# Results for crystals of four elements: maximum zone-centre phonon frequency without LO shift, Poisson's ratio, volume per atom and shear modulus

The table below lists 13 crystals of four elements with their maximum zone-centre phonon frequency without LO shift, Poisson's ratio, volume per atom and shear modulus. All values were calculated with PET-OMat-S in UPET.

| crystal | structure | max. phonon at Γ, no LO shift (cm⁻¹) | Poisson's ratio | volume per atom (Å³) | shear modulus (GPa) |
|---|---|---|---|---|---|
| SrCdPCl | Pmm2 | 291.63 | 0.310 | 27.2 | 14 |
| MnZn3Te3Se | Amm2 | 192.12 | 0.321 | 28.5 | 18 |
| Ge6SnTe6Se | Cm | 179.22 | 0.247 | 28.5 | 18 |
| Zn8Te3Se4S | P3m1 | 297.97 | 0.300 | 25.4 | 23 |
| HfTiCuP3 | Pmm2 | 322.94 | 0.395 | 15.6 | 27 |
| Al3GaB2Sb6 | P31m | 499.15 | 0.255 | 26.0 | 33 |
| LaMgBN | P4/nmm | 1082.68 | 0.282 | 15.9 | 46 |
| YAlIn2N4 | Cm | 620.88 | 0.318 | 15.1 | 52 |
| Hf2VNiSi4 | Pm | 459.43 | 0.317 | 15.7 | 53 |
| TaAl6Cu2Mo2 | Cm | 361.37 | 0.310 | 15.0 | 59 |
| Ti2Pt2SiGe | P-4m2 | 329.09 | 0.322 | 17.5 | 64 |
| Hf2TiNbO8 | Pmmm | 765.49 | 0.311 | 12.1 | 92 |
| Hf2TiNbN4 | Pmmm | 553.30 | 0.295 | 11.0 | 131 |

For these crystals, the volume per atom and the Poisson's ratio appear to be unrelated.